# Elastic constant C11, formation energy and volume per atom of crystals of space group P4mm

The table lists 12 crystals of space group P4mm together with their elastic constant C11, formation energy and volume per atom, as calculated with PET-OMAD-S in UPET 0.3.1.

| crystal | C11 (GPa) | formation energy (eV/atom) | volume per atom (Å³) |
|---|---|---|---|
| CaSc2Ge2 | 82.98 | -0.436 | 29.26 |
| SrMg2AsP | 85.91 | -0.827 | 26.62 |
| BaCu2AsP | 90.30 | -0.334 | 23.20 |
| BaZrAg2Sb4 | 91.23 | -0.476 | 25.26 |
| CsTi2PC | 96.89 | -0.426 | 23.78 |
| Mg3Ag13 | 128.31 | -0.128 | 16.84 |
| Mg2ZnGeS4 | 135.88 | -0.939 | 17.42 |
| Cu4SbAs | 151.03 | 0.028 | 14.80 |
| AlAg2Ru2As | 179.46 | 0.035 | 16.28 |
| ZrTaV2Ge2 | 193.24 | -0.586 | 15.62 |
| Zr2Ge2SeS | 194.74 | -1.203 | 17.97 |
| W3MoSi5Ge3 | 364.25 | -0.323 | 13.92 |

On the whole, the elastic constant C11 goes down as the volume per atom goes up, although some crystals may not fit the trend. A case that breaks the pattern is Zr2Ge2SeS next to Cu4SbAs. Its volume per atom is larger, 17.97 Å³ compared with 14.80 Å³, and still its elastic constant C11 is higher, 194.74 GPa compared with 151.03 GPa. Splitting the table, we find a mean elastic constant C11 of 91.03 GPa for the 3 crystals that contain phosphorus and 169.01 GPa for the others.

Not every crystal in this list is known to be makeable, and calculations like these cannot tell us. Some exist only on paper.